Values of degree of spin polarisation near the Fermi level, volume per atom and density in crystals of two elements

For 11 crystals of two elements, the table reports the degree of spin polarisation near the Fermi level, volume per atom and density as calculated with LDA in SIESTA.

<table>
<tr><th>crystal</th><th>degree of spin polarisation (%)</th><th>volume per atom (Å³)</th><th>density (g/cm³)</th></tr>
<tr><td>Fe7W (Im-3m)</td><td>3.9</td><td>11.129</td><td>10.719</td></tr>
<tr><td>NiRh2 (P-3m1)</td><td>8.2</td><td>12.350</td><td>11.855</td></tr>
<tr><td>Co3Se4 (C2/m)</td><td>10.4</td><td>15.407</td><td>7.586</td></tr>
<tr><td>MnSi (P2_13)</td><td>13.9</td><td>10.905</td><td>6.321</td></tr>
<tr><td>FeW3 (Fm-3m)</td><td>25.3</td><td>14.328</td><td>17.597</td></tr>
<tr><td>CrIr3 (Cu3Au type)</td><td>37.2</td><td>13.170</td><td>19.816</td></tr>
<tr><td>AlCo3 (Pmmn)</td><td>44.7</td><td>10.576</td><td>7.999</td></tr>
<tr><td>MnFe (CsCl type)</td><td>51.1</td><td>10.342</td><td>8.893</td></tr>
<tr><td>Co5Cu (C2/m)</td><td>56.9</td><td>10.149</td><td>9.768</td></tr>
<tr><td>Co2Ni (P4/nmm)</td><td>61.6</td><td>10.017</td><td>9.757</td></tr>
<tr><td>CoCu (WC type)</td><td>64.0</td><td>10.507</td><td>9.678</td></tr>
</table>

A larger volume per atom generally goes along with a lower degree of spin polarisation near the Fermi level in this table, although the trend is not strict. Compared with Fe7W, FeW3 has a larger volume per atom (14.328 Å³ against 11.129 Å³) and still a degree of spin polarisation near the Fermi level that is higher (25.3 % against 3.9 %).

The table places CoCu at the top in degree of spin polarisation near the Fermi level with 64.0 % and Fe7W at the bottom with 3.9 %. Among the crystals that contain cobalt, 5 in number, the degree of spin polarisation near the Fermi level averages 47.5 %. Among the rest it averages 23.3 %.